## Elastic constant C44, elastic constant C11 and volume per atom across a set of crystals that contain mercury

For 8 crystals that contain mercury, the elastic constant C44, elastic constant C11 and volume per atom were calculated with CHGNet 0.3.0 using the chgnet package, and the results are collected in the following table.

| crystal | C44 (GPa) | C11 (GPa) | volume per atom (Å³) |
|---|---|---|---|
| CdCo4HgO8 (F-43m) | 25.9 | 89 | 11.0 |
| HgO (rock salt) | 16.8 | 142 | 15.1 |
| Ag3Hg (Cu3Au type) | 12.8 | 74 | 19.1 |
| HgS (rock salt) | 6.8 | 66 | 21.7 |
| YHg (CsCl type) | 11.6 | 67 | 26.0 |
| Hg2SeS (P-4m2) | 8.0 | 53 | 28.7 |
| MgHgSe2 (P-4m2) | 6.3 | 55 | 29.0 |
| HgSe (zinc blende) | 4.0 | 46 | 30.9 |

At 142 GPa, the elastic constant C11 of HgO is highest among these crystals, and at 46 GPa, that of HgSe is lowest. In these crystals, a larger volume per atom generally goes along with a lower elastic constant C11. A counterexample is provided by HgO, whose volume per atom of 15.1 Å³ is larger than the 11.0 Å³ of CdCo4HgO8, while its elastic constant C11 of 142 GPa is higher than that of CdCo4HgO8, which is 89 GPa. The 3 crystals that contain selenium have a mean elastic constant C11 of 51 GPa, while the mean for the remaining crystals is 88 GPa.